For 6 point defects in crystals that contain oxygen, the maximum gap near the Fermi level and maximum atomic spin moment were calculated with MS-PBEl, using VASP. The values are collected below. These values rest on structures relaxed earlier with r2SCAN.

```
crystal  crystal structure                                              defect  max. gap near the Fermi level (eV)  max. spin moment of an atom (μB)
BiFeO3                 R3c                          Te-doped, cell of 40 atoms                               0.663                              3.93
KNbO3                 Amm2                           N-doped, cell of 40 atoms                               0.917                              0.52
Ca2VO3                C2/m  O vacancy (next to 3 Ca and 3 V), cell of 47 atoms                               1.474                              2.52
Sn2O3                    –                   Bi-doped, sheet, cell of 30 atoms                               2.300                              0.20
SrMoO4              I4_1/a                          Ti-doped, cell of 24 atoms                               2.919                              0.62
BeO               P4_2/mnm                           H-doped, cell of 64 atoms                               5.174                              0.16
```

Sorting by maximum gap near the Fermi level roughly sorts by maximum atomic spin moment as well, but in the opposite direction. The O vacancy in Ca2VO3 and N-doped KNbO3 go the other way. Although the maximum gap near the Fermi level of the O vacancy in Ca2VO3 is larger (1.474 eV versus 0.917 eV), its maximum atomic spin moment of 2.52 μB is larger than the 0.52 μB found for N-doped KNbO3. No crystal here has a maximum gap near the Fermi level above that of H-doped BeO, which is 5.174 eV, and none has one below that of Te-doped BiFeO3, which is 0.663 eV.